Formation energy, elastic constant C44 and Poisson's ratio for a set of crystals that contain chromium

For this exercise I calculated the formation energy, elastic constant C44 and Poisson's ratio of 9 crystals that contain chromium with MACE-MPA-0, running MACE, and collected the results in the table below.

| crystal | formation energy (eV/atom) | C44 (GPa) | Poisson's ratio |
|---|---|---|---|
| CrN (rock salt) | −0.39 | 10.4 | 0.38 |
| LiCrAsBr (P3m1) | −0.56 | 15.0 | 0.30 |
| CrCoCuPb (F-43m) | 0.47 | 57.1 | 0.41 |
| HfCr2WN4 (P3m1) | −0.58 | 92.7 | 0.32 |
| CrCoRuSi (F-43m) | −0.32 | 101.6 | 0.37 |
| CrAlMoC (P6_3mc) | −0.22 | 104.3 | 0.27 |
| VCrWN3 (P3m1) | −0.57 | 107.3 | 0.31 |
| ZrHfCrN3 (P3m1) | −1.32 | 112.5 | 0.29 |
| NbCrAlC (P6_3mc) | −0.34 | 113.4 | 0.27 |

Among these crystals, knowing the formation energy tells me little about the Poisson's ratio. No crystal in the table has a formation energy above that of CrCoCuPb (0.47 eV/atom) or below that of ZrHfCrN3 (−1.32 eV/atom). Averaged over the 4 crystals that contain nitrogen, the formation energy is −0.71 eV/atom, against −0.19 eV/atom for the rest.